Calculated maximum atomic spin moment and bulk modulus of crystals of two elements

This table lists 11 crystals of two elements together with their maximum atomic spin moment and bulk modulus, each computed with rev-vdW-DF2 as implemented in VASP.

| crystal | structure | max. spin moment of an atom (μB) | bulk modulus (GPa) |
|---|---|---|---|
| NiO | P4/nmm | 0.07 | 100.7 |
| CoGe | CsCl type | 0.77 | 155.0 |
| NiPd3 | Cu3Au type | 0.77 | 185.9 |
| CoI2 | CdI2 type | 0.91 | 29.5 |
| NiBr2 | CdI2 type | 1.35 | 27.5 |
| NiBr2 | R-3m | 1.35 | 27.2 |
| NiCl2 | CdI2 type | 1.42 | 31.8 |
| NiCl2 | R-3m | 1.42 | 31.9 |
| CoCl2 | R-3m | 2.48 | 27.3 |
| MnBr2 | R-3m | 4.40 | 21.8 |
| MnCl2 | R-3m | 4.43 | 24.4 |

A higher bulk modulus is, for the most part, accompanied by a smaller maximum atomic spin moment. One exception is NiCl2 (CdI2 type) relative to NiBr2 (CdI2 type). The bulk modulus is 31.8 GPa for NiCl2 (CdI2 type) and 27.5 GPa for NiBr2 (CdI2 type), but the maximum atomic spin moment of NiCl2 (CdI2 type), 1.42 μB, is larger than the 1.35 μB of NiBr2 (CdI2 type). The highest bulk modulus in the table belongs to NiPd3 (185.9 GPa), and the lowest to MnBr2 (21.8 GPa).